## Record of density and volume per atom for crystals of space group P6/mmm that contain palladium

For 9 crystals of space group P6/mmm that contain palladium, the density and volume per atom were calculated with PBE using VASP 6.6.1. The results are tabulated below. Unlike the other columns, the mean atomic mass followed directly from the formula.

| crystal | density (g/cm³) | volume per atom (Å³) | mean atomic mass (u) |
|---|---|---|---|
| Pd6MoSi6 | 7.681 | 15.02 | 69 |
| Na2Ni3Pd3Ge4 | 6.864 | 16.77 | 69 |
| SrPd5 | 8.991 | 19.08 | 103 |
| CaZrPd6Si4 | 7.284 | 16.76 | 74 |
| BaPd5 | 9.363 | 19.79 | 112 |
| LaPd5 | 9.864 | 18.83 | 112 |
| FePdSn2 | 8.416 | 19.72 | 100 |
| CaZn2Pd3 | 7.438 | 18.24 | 82 |
| CaPd5 | 8.609 | 18.39 | 95 |

In most cases, a crystal with a larger volume per atom also showed a higher mean atomic mass. One case ran the other way: FePdSn2, with the larger volume per atom (19.72 Å³ against 18.83 Å³ for LaPd5), had a mean atomic mass of 100 u, lower than the 112 u of LaPd5. BaPd5 came out with the largest volume per atom (19.79 Å³), while Pd6MoSi6 had the smallest volume per atom (15.02 Å³). Down the group, step by step, the volume per atom went up without exception: CaPd5 18.39 Å³, SrPd5 19.08 Å³, BaPd5 19.79 Å³.